### Tin-doped crystals that contain oxygen compared by substitution energy and maximum gap near the Fermi level

The table lists 7 tin-doped crystals that contain oxygen with their substitution energy and maximum gap near the Fermi level. We calculate all values with r2SCAN in the unnamed code.

| crystal | crystal structure | defect | substitution energy (eV) | max. gap near the Fermi level (eV) |
|---|---|---|---|---|
| Ga3InCu4O8 | P2/m | Sn-doped, cell of 32 atoms | 2.3 | 0.571 |
| BaBiO3 | R-3 | Sn-doped, cell of 30 atoms | −2.0 | 0.685 |
| GeO2 | P4_2/mnm | Sn-doped, cell of 48 atoms | 0.4 | 2.396 |
| NbGa2SbO8 | Cm | Sn-doped, cell of 48 atoms | 2.1 | 2.554 |
| YScAlInO6 | R3 | Sn-doped, cell of 40 atoms | 5.8 | 3.516 |
| Ba3Nb2O8 | R-3m | Sn-doped, cell of 26 atoms | 7.7 | 4.163 |
| SiO2 | P3_221 | Sn-doped, cell of 27 atoms | 5.0 | 4.897 |

The substitution energy of Sn-doped Ba3Nb2O8 is 7.7 eV. This is the highest value here. The lowest value belongs to Sn-doped BaBiO3, at −2.0 eV. Crystals with a higher substitution energy mostly have a larger maximum gap near the Fermi level as well. Sn-doped GeO2 has a substitution energy of 0.4 eV and a maximum gap near the Fermi level of 2.396 eV. Sn-doped Ga3InCu4O8 has a higher substitution energy, 2.3 eV. Its maximum gap near the Fermi level, 0.571 eV, is nonetheless smaller. This pair goes against the trend. We treat the defects as neutral. The energies refer to atoms exchanged with the pure elements.